### A table of density of states near the Fermi level, defect formation energy, maximum shift of a host atom and outward shift of the neighbours for point defects in crystals that contain lanthanum

This table gives calculated density of states near the Fermi level, defect formation energy, maximum shift of a host atom and outward shift of the neighbours for 7 point defects in crystals that contain lanthanum. The calculations used r2SCAN+D3(BJ) and were run in the unnamed plane-wave code.

```
crystal   crystal structure                                      defect  DOS within 0.4 eV of the Fermi level (states/eV per atom)  defect formation energy (eV)  max. shift of a host atom (Å)  mean outward shift of neighbours (Å)
La2C3                 I-43d                 C vacancy, cell of 39 atoms                                                        0.5                          0.40                            0.4                                -0.286
Th3LaZn2               Fmm2                La vacancy, cell of 23 atoms                                                        1.1                          2.63                            0.3                                -0.039
LaIrSi3                I4mm  Si vacancy (5-fold site), cell of 44 atoms                                                        0.3                          2.12                            0.2                                 0.147
LaCu7O12               Im-3  Cu vacancy (6-fold site), cell of 39 atoms                                                        0.4                          4.08                            0.2                                 0.112
La2Al2I            P6_3/mmc                La vacancy, cell of 29 atoms                                                        0.5                          2.97                            0.1                                 0.005
LaSb              rock salt                Sb vacancy, cell of 31 atoms                                                        0.3                          3.69                            0.1                                 0.058
La4InTe3             I4/mmm  Te vacancy (site 1 of 2), cell of 31 atoms                                                        0.5                          4.83                            0.1                                -0.026
```

On the whole, the outward shift of the neighbours drops as the density of states near the Fermi level rises, though not in every case. The La vacancy in Th3LaZn2 and the C vacancy in La2C3 run the other way. The density of states near the Fermi level of the La vacancy in Th3LaZn2, at 1.1 states/eV per atom, is higher than the 0.5 states/eV per atom of the C vacancy in La2C3, yet the outward shift of the neighbours of the La vacancy in Th3LaZn2 is larger, at -0.039 Å against -0.286 Å. Of all entries, the Si vacancy in LaIrSi3 has the largest outward shift of the neighbours (0.147 Å) and the C vacancy in La2C3 the smallest outward shift of the neighbours (-0.286 Å).

Each defect is neutral, and any atom that is added or removed comes from or goes to the pure element.